We calculated the substitution energy and density of states near the Fermi level of 15 point defects in crystals that contain tantalum with PBE+D3(BJ) in GPAW. The table reports the results.

| crystal | crystal structure | defect | substitution energy (eV) | DOS within 0.4 eV of the Fermi level (states/eV per atom) |
|---|---|---|---|---|
| TaSnSe4 | P-3m1 | Bi-doped, cell of 24 atoms | 1.356 | 0.218 |
| Ta2ZnS4 | P-3m1 | Cd-doped, cell of 28 atoms | 0.699 | 0.264 |
| ZrHf2TaSe8 | P2/m | Sn-doped, cell of 24 atoms | 3.487 | 0.279 |
| TaMo3S8 | Pmm2 | P-doped, cell of 24 atoms | 2.241 | 0.298 |
| TaW3Se4S4 | P3m1 | In-doped, cell of 36 atoms | 4.088 | 0.330 |
| TaSn2Se6 | P-3m1 | Sc-doped, cell of 36 atoms | -2.566 | 0.330 |
| TaMoSe4 | P-6m2 | W-doped, −0.75% biaxial strain in the (0001) plane, cell of 24 atoms | 0.346 | 0.371 |
| TaAsCl | P-6m2 | Se-doped, cell of 24 atoms | -0.136 | 0.467 |
| TaMoTe2S2 | P-6m2 | I-doped, cell of 24 atoms | -0.213 | 0.493 |
| TaS2 | P6_3/mmc | Br-doped, cell of 24 atoms | -0.225 | 0.522 |
| TaVS4 | P-6m2 | Nb-doped, cell of 24 atoms | -0.019 | 0.535 |
| HfTaSe4 | P-6m2 | Br-doped, cell of 24 atoms | -0.707 | 0.546 |
| TaNbSe3S | P3m1 | In-doped, cell of 24 atoms | 3.161 | 0.588 |
| TaWSe4 | P-6m2 | In-doped, cell of 24 atoms | 3.663 | 0.622 |
| TaNbTe2Se2 | P-6m2 | Sb-doped, cell of 24 atoms | 1.817 | 0.749 |

Among these crystals, In-doped TaW3Se4S4 reaches the highest substitution energy. The crystal with the lowest substitution energy is Sc-doped TaSn2Se6. Sorting the crystals by density of states near the Fermi level leaves their substitution energies without a recognizable pattern.

Only neutral defects are treated. The pure elements serve as the source and sink for the atoms exchanged.